**A table of substitution energy and maximum gap near the Fermi level for bismuth-doped crystals**

The substitution energy and maximum gap near the Fermi level of 12 bismuth-doped crystals were calculated with PBEsol in SIESTA 5.4.2, and the results are collected in the following table.

| crystal | crystal structure | defect | substitution energy (eV) | max. gap near the Fermi level (eV) |
|---|---|---|---|---|
| ZrSe2 | – | Bi-doped, sheet, cell of 36 atoms | 3.8 | 0.51 |
| BeTe | wurtzite | Bi-doped, cell of 36 atoms | 2.4 | 2.40 |
| Sc2ZnSnO6 | R3 | Bi-doped, cell of 40 atoms | 2.5 | 2.00 |
| Ba2TiSnO6 | Amm2 | Bi-doped, cell of 40 atoms | 8.0 | 0.99 |
| LiTaGeO5 | C2/c | Bi-doped, cell of 32 atoms | 3.4 | 2.32 |
| SrSnO3 | Imma | Bi-doped, cell of 30 atoms | 2.7 | 1.15 |
| SnSiO4 | C222_1 | Bi-doped, cell of 24 atoms | 2.3 | 1.82 |
| Sr3ZrTi2O9 | P-3m1 | Bi-doped, cell of 45 atoms | 9.1 | 1.14 |
| Si3Ge | P-4m2 | Bi-doped, cell of 32 atoms | 1.4 | 0.29 |
| Ge3Sn3N8 | P-6 | Bi-doped, cell of 28 atoms | 2.7 | 0.29 |
| Cs2SnI6 | Fm-3m | Bi-doped, cell of 36 atoms | 0.3 | 1.38 |
| MgTe | Imm2 | Bi-doped, +0.5% biaxial strain in the (110) plane, cell of 32 atoms | 2.7 | 1.83 |

The substitution energy is highest for Bi-doped Sr3ZrTi2O9, at 9.1 eV, and lowest for Bi-doped Cs2SnI6, at 0.3 eV. No clear connection between the substitution energy and the maximum gap near the Fermi level can be read from these values. If we split the table, the 6 crystals that contain oxygen come to a mean substitution energy of 4.7 eV, and the remaining ones to 2.2 eV.